Computed formation energy and mean nearest-neighbour distance for crystals that contain indium

For 17 crystals that contain indium, the table lists the formation energy and mean nearest-neighbour distance as computed with LDA. I ran all calculations in SIESTA.

```
crystal             formation energy (eV/atom)  mean nearest-neighbour distance (Å)
LiIn (Fd-3m)                           -0.3504                               2.8999
HfInIrRu (F-43m)                       -0.6126                               2.7529
In2TeSe (R3m)                          -0.3776                               2.7282
In4GeSb2Te (I-42m)                     -0.1014                               2.6853
In4Sb2AsP (P3m1)                       -0.0959                               2.6575
InCoCuAu (F-43m)                        0.0867                               2.6451
In4Se3S (P-6m2)                        -0.5428                               2.6131
InCoSn2 (P-6m2)                         0.0331                               2.6041
ZrInCdNi2 (Cmmm)                       -0.2218                               2.5484
GaIn2As3 (I-4m2)                       -0.2397                               2.5474
InP (wurtzite)                         -0.1990                               2.5341
Ga4In2As3P3 (Cm)                       -0.2944                               2.4117
In4AsN3 (Cm)                           -0.1429                               2.2228
InB4As5 (R3m)                           0.0688                               2.1198
Na3Ga2In3N6 (P-6)                      -0.1840                               2.0199
AlInO3 (R3m)                           -2.7784                               1.9234
InBN2 (R3)                             -0.5159                               1.6282
```

At the upper end of the formation energy values lies InCoCuAu with 0.0867 eV/atom. At the lower end lies AlInO3 with -2.7784 eV/atom. In these data, knowing the mean nearest-neighbour distance of a crystal says little about its formation energy.